A table of transverse speed of sound, effective electron mass, effective hole mass and volume per atom for crystals of three elements

For 10 crystals of three elements, the transverse speed of sound, effective electron mass, effective hole mass and volume per atom were computed with r2SCAN in the unnamed plane-wave code, and the results appear in the table.

```
crystal   structure  transverse speed of sound (km/s)  electron mass (mₑ)  hole mass (mₑ)  volume per atom (Å³)
ZrCdO3          R3c                             3.336                0.42             2.4                  13.0
Sr4TeS3       Pm-3m                             2.787                0.40             0.5                  30.4
Au2BrCl      I4_1md                             0.535                0.38             0.5                  27.6
Sr4Te3S       Pm-3m                             2.338                0.37             0.4                  35.4
Y3AlN4           Pm                             3.028                0.36             0.8                  15.7
AlInO3         R-3c                             3.537                0.31             5.7                   9.9
Si9GeSn2       P31m                             4.041                0.29             0.2                  22.5
Ga6PN5         P31m                             4.143                0.17             0.4                  12.6
Ga6P5N         P31m                             3.769                0.15             0.3                  18.5
CdSiAs2       I-42d                             2.626                0.08             0.2                  23.9
```

Where the volume per atom was larger, the transverse speed of sound was usually lower. One exception was Si9GeSn2 compared with ZrCdO3. Its volume per atom was larger, at 22.5 Å³ versus 13.0 Å³, but its transverse speed of sound, at 4.041 km/s, was higher than the 3.336 km/s of ZrCdO3. For the 3 crystals that contain nitrogen, the average transverse speed of sound was 3.647 km/s. The remaining crystals averaged 2.743 km/s. Among these crystals, Ga6PN5 had the highest transverse speed of sound, at 4.143 km/s, and Au2BrCl the lowest, at 0.535 km/s.